Below are the density, Debye temperature, mean nearest-neighbour distance and shear modulus of 11 crystals that contain indium, all calculated with PET-MAD-S 1.6+D3(BJ) using UPET.

| crystal | density (g/cm³) | elastic Debye temperature (K) | mean nearest-neighbour distance (Å) | shear modulus (GPa) |
|---|---|---|---|---|
| LuScInN3 (Imm2) | 8.515 | 552.27 | 2.280 | 127.2 |
| Y3In5N8 (Cmm2) | 7.514 | 502.40 | 2.323 | 96.5 |
| Y2Sc2GaInN6 (C2) | 6.013 | 450.82 | 2.187 | 58.4 |
| Sc4AlGaIn2N8 (Cm) | 5.915 | 713.47 | 2.169 | 135.3 |
| Ga3In2SbAs4 (I-4m2) | 5.553 | 264.09 | 2.532 | 30.7 |
| Ga2In2Sb2AsP (P1) | 5.480 | 258.26 | 2.500 | 30.1 |
| In2SbP (R3m) | 5.359 | 226.43 | 2.631 | 23.7 |
| Al3GaIn2N6 (P31m) | 5.326 | 607.36 | 1.932 | 93.8 |
| YSc5InN7 (Cm) | 5.280 | 748.52 | 2.228 | 142.3 |
| InBPN (P3m1) | 5.170 | 459.13 | 1.812 | 56.1 |
| In6SbAsP4 (Cm) | 5.151 | 253.16 | 2.571 | 26.9 |

Crystals with a higher Debye temperature mostly have a higher shear modulus as well. Against this trend, Al3GaIn2N6 has a shear modulus of 93.8 GPa, which is lower than the 127.2 GPa of LuScInN3, although its Debye temperature of 607.36 K is higher than the 552.27 K of LuScInN3. For the crystals that contain antimony, 4 in all, the mean Debye temperature comes to 250.48 K, against 576.28 K for the remaining ones. Of the crystals in the table, YSc5InN7 has the highest Debye temperature, at 748.52 K, and In2SbP has the lowest Debye temperature, at 226.43 K.